**Crystals of space group P4/mmm: calculated elastic constant C12 and shear modulus**

Calculated values of the elastic constant C12 and shear modulus for 6 crystals of space group P4/mmm are summarized below. The calculations used PBEsol as implemented in VASP 6.6.1.

| crystal | C12 (GPa) | shear modulus (GPa) |
|---|---|---|
| Ag3Au | 86 | 34.8 |
| Nb2Cu | 129 | 35.3 |
| NbCu | 142 | 58.2 |
| Mg2ZnPd | 67 | 35.4 |
| TaAl2Rh | 156 | 76.4 |
| ZnCdO2 | 119 | 54.5 |

The elastic constant C12 ranges from 67 GPa for Mg2ZnPd to 156 GPa for TaAl2Rh. A higher shear modulus is mostly accompanied by a higher elastic constant C12 in this set, though not in every case. Mg2ZnPd runs against this trend. Its shear modulus is higher than that of Ag3Au (35.4 GPa against 34.8 GPa), yet its elastic constant C12 is lower (67 GPa against 86 GPa). With almost equal shear moduli (35.3 GPa for Nb2Cu, 35.4 GPa for Mg2ZnPd), the two crystals still differ distinctly in elastic constant C12: 129 GPa against 67 GPa.